Results for crystals that contain gallium: formation energy and volume per atom

Calculated values of formation energy and volume per atom follow for 11 crystals that contain gallium. Method: PET-OMAD-S. Program: UPET. Mean atomic mass is included for reference. It is derived from the formula alone. Caveat: a calculated result does not mean the crystal can be made. Some of these crystals exist only on paper.

| crystal | formation energy (eV/atom) | mean atomic mass (u) | volume per atom (Å³) |
|---|---|---|---|
| Ti4AlGaC2 (P-6m2) | -0.797 | 39 | 13.476 |
| Al3Ga3Sb2As4 (Pc) | -0.257 | 69 | 24.758 |
| Lu2AlGaB8 (Amm2) | -0.317 | 44 | 9.723 |
| LiGaGe (P6_3mc) | -0.294 | 50 | 16.913 |
| GaB5P6 (Cm) | -0.307 | 26 | 12.755 |
| Ga13Ge2 (R-3m) | 0.085 | 70 | 23.315 |
| Sc2GaBiN4 (C2/m) | -0.760 | 53 | 12.159 |
| Ti3GaC2 (P6_3/mmc) | -0.891 | 40 | 12.221 |
| GaInSbP (Pm) | -0.140 | 84 | 26.740 |
| YGa2Pd (Cmmm) | -0.771 | 84 | 19.019 |
| AlGa3As3N (Pm) | -0.285 | 59 | 19.340 |

The volume per atom of GaInSbP is the largest in the set (26.740 Å³). The volume per atom of Lu2AlGaB8 is the smallest (9.723 Å³). In most cases, a larger volume per atom goes with a higher formation energy. Ti4AlGaC2 and Lu2AlGaB8 go against this. Ti4AlGaC2 has the larger volume per atom (13.476 Å³ against 9.723 Å³), yet its formation energy is lower: -0.797 eV/atom against -0.317 eV/atom. Compare also YGa2Pd with GaB5P6. The volume per atom is larger for YGa2Pd (19.019 Å³) than for GaB5P6 (12.755 Å³). The formation energy does not follow. It is lower for YGa2Pd (-0.771 eV/atom) than for GaB5P6 (-0.307 eV/atom). The volume per atom of YGa2Pd is 19.019 Å³, close to the 19.340 Å³ of AlGa3As3N. The formation energy is not close: -0.771 eV/atom for YGa2Pd, -0.285 eV/atom for AlGa3As3N.